Crystals of space group P4/mbm: phonon-limited resistivity at 300 K, elastic constant C11 and elastic constant C13

We calculate the phonon-limited resistivity at 300 K, elastic constant C11 and elastic constant C13 of 8 crystals of space group P4/mbm with PBEsol in the unnamed plane-wave code and collect the values in the table below.

```json
[
  {"crystal": "Zr2NbSi2", "resistivity from phonons at 300 K (μΩ cm)": 13, "C11 (GPa)": 322, "C13 (GPa)": 102},
  {"crystal": "Zr2TaSi2", "resistivity from phonons at 300 K (μΩ cm)": 14, "C11 (GPa)": 337, "C13 (GPa)": 109},
  {"crystal": "Ti2TaSi2", "resistivity from phonons at 300 K (μΩ cm)": 16, "C11 (GPa)": 376, "C13 (GPa)": 108},
  {"crystal": "TiTa2Si2", "resistivity from phonons at 300 K (μΩ cm)": 26, "C11 (GPa)": 381, "C13 (GPa)": 135},
  {"crystal": "TiNb2Si2", "resistivity from phonons at 300 K (μΩ cm)": 27, "C11 (GPa)": 366, "C13 (GPa)": 120},
  {"crystal": "Ti2WSi2", "resistivity from phonons at 300 K (μΩ cm)": 31, "C11 (GPa)": 387, "C13 (GPa)": 118},
  {"crystal": "Zr2WSi2", "resistivity from phonons at 300 K (μΩ cm)": 36, "C11 (GPa)": 350, "C13 (GPa)": 117},
  {"crystal": "Zr2TiSi2", "resistivity from phonons at 300 K (μΩ cm)": 44, "C11 (GPa)": 273, "C13 (GPa)": 102}
]
```

- The phonon-limited resistivity at 300 K peaks at 44 μΩ cm for Zr2TiSi2 and bottoms out at 13 μΩ cm for Zr2NbSi2.
- Across these crystals, the phonon-limited resistivity at 300 K does not follow the elastic constant C13 in any clear way.
- Crystals that contain tantalum (3 of them) reach a mean phonon-limited resistivity at 300 K of 19 μΩ cm, against 30 μΩ cm for the rest.